## Calculated values: defect formation energy, outward shift of the neighbours, maximum shift of a host atom and maximum gap near the Fermi level of point defects in crystals that contain sulfur

The table below lists the defect formation energy, outward shift of the neighbours, maximum shift of a host atom and maximum gap near the Fermi level of 9 point defects in crystals that contain sulfur, calculated with LDA in CP2K 2026.2.

| crystal | crystal structure | defect | defect formation energy (eV) | mean outward shift of neighbours (Å) | max. shift of a host atom (Å) | max. gap near the Fermi level (eV) |
|---|---|---|---|---|---|---|
| MgZn2S3 | P3m1 | Zn vacancy (site 2 of 2), cell of 23 atoms | 4.40 | 0.0 | 0.207 | 2.167 |
| SnS2 | CdI2 type | S-on-Sn antisite, −2.4% biaxial strain in the (0001) plane, cell of 27 atoms | 2.83 | -0.1 | 0.110 | 1.166 |
| BiSCl | Pnma | Cl vacancy, cell of 23 atoms | 2.75 | 0.0 | 0.071 | 1.117 |
| ZnS | R3m | Zn vacancy (site 5 of 5), cell of 39 atoms | 2.13 | -0.1 | 0.181 | 2.055 |
| MgIn2S4 | spinel | In-on-Mg antisite, cell of 28 atoms | 2.11 | 0.0 | 0.050 | 1.226 |
| Zn5Cd5Te8S2 | Cm | Cd vacancy (site 4 of 5), cell of 39 atoms | 1.97 | -0.3 | 0.352 | 0.268 |
| Hg2SeS | P-4m2 | Se vacancy, cell of 31 atoms | 1.76 | -0.2 | 0.841 | 0.363 |
| SnSeS | R3m | Se-on-Sn antisite (site 2 of 2), cell of 24 atoms | 1.51 | 0.0 | 0.051 | 0.333 |
| Sn4Se3S5 | P3m1 | Se-on-Sn antisite (site 2 of 4), cell of 36 atoms | 1.45 | 0.0 | 0.057 | 0.526 |

Across the table, the defect formation energy is usually higher where the maximum gap near the Fermi level is larger. Compared with the Cd vacancy in Zn5Cd5Te8S2, the Se-on-Sn antisite in Sn4Se3S5 has a larger maximum gap near the Fermi level (0.526 eV versus 0.268 eV) but a lower defect formation energy (1.45 eV versus 1.97 eV), contrary to the general pattern.

Similarly, the Zn vacancy in ZnS has a larger maximum gap near the Fermi level than the S-on-Sn antisite in SnS2 (2.055 eV and 1.166 eV, respectively), whereas its defect formation energy is lower, at 2.13 eV against 2.83 eV for the S-on-Sn antisite in SnS2. Among these crystals, the Zn vacancy in MgZn2S3 shows the largest maximum gap near the Fermi level (2.167 eV), while the Cd vacancy in Zn5Cd5Te8S2 shows the smallest (0.268 eV). A mean maximum gap near the Fermi level of 0.407 eV is found for the 3 crystals that contain selenium, against 1.333 eV for all others in the table. Each defect is neutral, and its energy is taken relative to the pure elements with which atoms are exchanged.